The table below lists the density of states near the Fermi level, work function and surface energy of 8 films with (11-20) faces that contain molybdenum, as calculated with r2SCAN in the unnamed plane-wave code.

```
crystal	crystal structure	film	DOS within 0.2 eV of the Fermi level (states/eV per atom)	work function (eV)	surface energy (J/m²)
V6Mo(11-20)	R-3	5.6 Å	1.5	4.208	3.2
NaMoO2(11-20)	R-3m	7.1 Å	0.2	2.449	1.3
Mo2O3(11-20)	R-3c	9.3 Å	0.3	4.032	2.2
MoGeO2(11-20)	R-3m	5.6 Å	0.3	4.292	0.9
TiMoC2(11-20)	P-6m2	3.6 Å	0.6	3.956	2.2
RuMo(11-20)	WC type	6.9 Å	1.1	4.132	2.8
WMo2C3(11-20)	P-6m2	4.3 Å	0.6	4.338	3.8
VMoN2(11-20)	P-6m2	6.9 Å	0.6	3.833	2.6
```

The data indicate that density of states near the Fermi level and surface energy tend to increase together. A higher density of states near the Fermi level is mostly accompanied by a higher surface energy. The tendency is not followed by RuMo(11-20) and WMo2C3(11-20). Here RuMo(11-20) has the higher density of states near the Fermi level, 1.1 states/eV per atom compared with 0.6 states/eV per atom, while its surface energy of 2.8 J/m² is lower than the value of 3.8 J/m² for WMo2C3(11-20).

The 3 crystals that contain oxygen have a mean surface energy of 1.5 J/m², compared with 2.9 J/m² for the remaining crystals. The highest surface energy in the table belongs to WMo2C3(11-20) (3.8 J/m²). The lowest belongs to MoGeO2(11-20) (0.9 J/m²).